The table covers 9 crystals of space group R3m. Their Poisson's ratio, maximum zone-centre phonon frequency without LO shift and bulk modulus were obtained from calculations with PBEsol in VASP.

\begin{tabular}{lrrr}
\hline
crystal & Poisson's ratio & max. phonon at Γ, no LO shift (cm⁻¹) & bulk modulus (GPa) \\
\hline
ZrTiC & 0.2517 & 599 & 134 \\
AlB4Sb4N & 0.2291 & 839 & 107 \\
ZnBe3Se2S2 & 0.2553 & 612 & 82 \\
GaTlAsP & 0.2739 & 331 & 61 \\
AlGaIn3As5 & 0.2839 & 354 & 60 \\
MgZnTeSe & 0.3328 & 272 & 49 \\
NaAsSe2 & 0.2812 & 231 & 45 \\
AgAuI2 & 0.4187 & 125 & 40 \\
SrSbH & 0.2840 & 1637 & 30 \\
\hline
\end{tabular}

Of all entries, the bulk modulus is highest for ZrTiC, at 134 GPa, and lowest for SrSbH, at 30 GPa. Crystals with a higher bulk modulus tend to have a lower Poisson's ratio. Compare ZrTiC and AlB4Sb4N: bulk modulus 134 GPa and 107 GPa, Poisson's ratio 0.2517 and 0.2291. Despite the higher bulk modulus, ZrTiC has the higher Poisson's ratio.